## Data on crystals of three elements: maximum zone-centre phonon frequency without LO shift and density

All maximum zone-centre phonon frequency without LO shift and density values for the 8 crystals of three elements below were calculated in VASP at the PBE level.

| crystal | structure | max. phonon at Γ, no LO shift (cm⁻¹) | density (g/cm³) |
|---|---|---|---|
| LaAgO2 | R-3m | 549.80 | 5.9 |
| CaPbF4 | R-3m | 308.61 | 5.6 |
| TiIrO4 | Cmmm | 743.30 | 7.7 |
| AlSb2As3 | P3m1 | 385.13 | 4.3 |
| NaBiO2 | C2/c | 449.65 | 6.8 |
| Ga2CdO4 | spinel | 668.59 | 6.3 |
| La3C2I | P-3m1 | 439.52 | 6.2 |
| AlSb2As3 | I-4m2 | 324.00 | 4.7 |

The density is highest for TiIrO4, at 7.7 g/cm³, and lowest for AlSb2As3 (P3m1), at 4.3 g/cm³. There is a general tendency for the density to be higher in crystals whose maximum zone-centre phonon frequency without LO shift is higher. This is not without exceptions. AlSb2As3 (P3m1), whose maximum zone-centre phonon frequency without LO shift of 385.13 cm⁻¹ is higher than that of CaPbF4 (308.61 cm⁻¹), has a density of 4.3 g/cm³, which is lower than the 5.6 g/cm³ of CaPbF4. For the 4 crystals that contain oxygen, the mean density comes to 6.7 g/cm³, and for the others to 5.2 g/cm³.